The table summarizes the net spin moments per atom computed for 6 crystals that contain germanium, using the LDA method as implemented in PySCF 2.15.1. The geometries used here were obtained from an earlier relaxation with PBEsol. Mean atomic masses were obtained from the formulae rather than from the calculations.

```
crystal,net moment per atom (μB),mean atomic mass (u)
MnCo2Ge (Heusler),1.3,61.4
Mn3GeC (Pm-3m),0.6,49.9
Fe3Ge (Cu3Au type),1.6,60.0
Eu2AgGe (Heusler),3.5,121.1
MnAlGe (P4/nmm),0.6,51.5
GdYGe2 (Amm2),1.8,97.9
```

Averaged over the 3 crystals that contain manganese, the net spin moment per atom amounts to 0.8 μB. The average over the rest of the table is 2.3 μB. A broad positive correlation between net spin moment per atom and mean atomic mass is observed, with a larger net spin moment per atom mostly going together with a higher mean atomic mass. An exception is provided by Fe3Ge and MnCo2Ge: Fe3Ge has the larger net spin moment per atom (1.6 μB against 1.3 μB), yet its mean atomic mass is lower (60.0 u against 61.4 u).